Using VASP, I obtained the density and volume per atom of 8 crystals that contain phosphorus at the r2SCAN level. These calculated values are listed in the table. Unlike the other columns, the mean atomic mass is not a result of the calculations but is fixed by the formula.

| crystal | structure | density (g/cm³) | mean atomic mass (u) | volume per atom (Å³) |
|---|---|---|---|---|
| KZnPF | P4/nmm | 2.902 | 38.6 | 22.1 |
| Ga4P3N | Cm | 4.510 | 48.2 | 17.8 |
| CdSiP2 | I-42d | 3.956 | 50.6 | 21.2 |
| InP3 | Cu3Au type | 4.833 | 51.9 | 17.8 |
| Ga3Sb2P | Imm2 | 5.214 | 80.6 | 25.7 |
| Sn3P2 | P-3m1 | 5.729 | 83.6 | 24.2 |
| CrPTe3 | cubic perovskite | 5.292 | 93.2 | 29.2 |
| In4BiP3 | I-42m | 5.550 | 95.1 | 28.5 |

The mean atomic mass and the density broadly go together in this table. A higher mean atomic mass usually comes with a higher density. I find a departure from this tendency in CdSiP2 and Ga4P3N. The mean atomic mass is 50.6 u for CdSiP2 and 48.2 u for Ga4P3N, so it is higher for CdSiP2, yet the density of CdSiP2, 3.956 g/cm³, is lower than the 4.510 g/cm³ of Ga4P3N. CdSiP2 has heavier atoms than Ga4P3N and is nevertheless less dense. This is because each atom of CdSiP2 occupies 21.2 Å³, compared with 17.8 Å³ in Ga4P3N, which more than offsets the higher mass. In this set, the density is highest for Sn3P2 and lowest for KZnPF, at 5.729 g/cm³ and 2.902 g/cm³ respectively.